Crystals that contain iron: net spin moment per atom outside the frozen 4f shells, formation energy and volume per atom

The net spin moment per atom outside the frozen 4f shells, formation energy and volume per atom given here for 12 crystals that contain iron are calculated values (PBE, VASP). The mean atomic mass is not a calculated result but follows directly from the chemical formula.

```
crystal               net moment per atom, without frozen 4f (μB)  formation energy (eV/atom)  volume per atom (Å³)  mean atomic mass (u)
Pr4Fe3B6 (R-3m)                                               0.2                       −0.27                  14.9                 61.23
DyFe4P12 (Im-3)                                               0.0                       −0.61                  13.8                 44.56
Pr5In4Fe2 (Pbam)                                              0.2                       −0.26                  26.4                115.96
Dy2Fe11Co6B3 (R-3m)                                           1.4                       −0.10                  12.2                 60.24
Tb5Zn2In2Fe2 (Pbam)                                           0.2                       −0.24                  22.6                115.16
ErFeSn4 (Pmma)                                                0.3                       −0.07                  24.0                116.32
DyFe6Ni6B6 (C2/m)                                             0.0                       −0.31                  10.1                 48.14
DyBeFe12 (Fm-3c)                                              1.9                        0.02                  12.9                 60.12
Dy2FeC4 (Ibam)                                                0.0                       −0.30                  12.9                 61.27
DyFeAs3 (C2/m)                                                0.0                       −0.48                  18.8                 88.62
Sm6Mg2AlFe3 (P6_3cm)                                          0.4                        0.06                  23.6                 95.44
LiHo4Fe4Cu3 (P6_3mc)                                          0.6                        0.09                  18.0                 90.06
```

A higher formation energy is mostly accompanied by a larger net spin moment per atom outside the frozen 4f shells in this table. Compared with Dy2Fe11Co6B3, Sm6Mg2AlFe3 has a higher formation energy (0.06 eV/atom against −0.10 eV/atom) and nevertheless a smaller net spin moment per atom outside the frozen 4f shells (0.4 μB against 1.4 μB). The highest formation energy in the table is found for LiHo4Fe4Cu3, with 0.09 eV/atom. The lowest formation energy is that of DyFe4P12, with −0.61 eV/atom.

Volumes calculated with PBE tend to exceed measured values slightly, so the densities are slightly underestimated.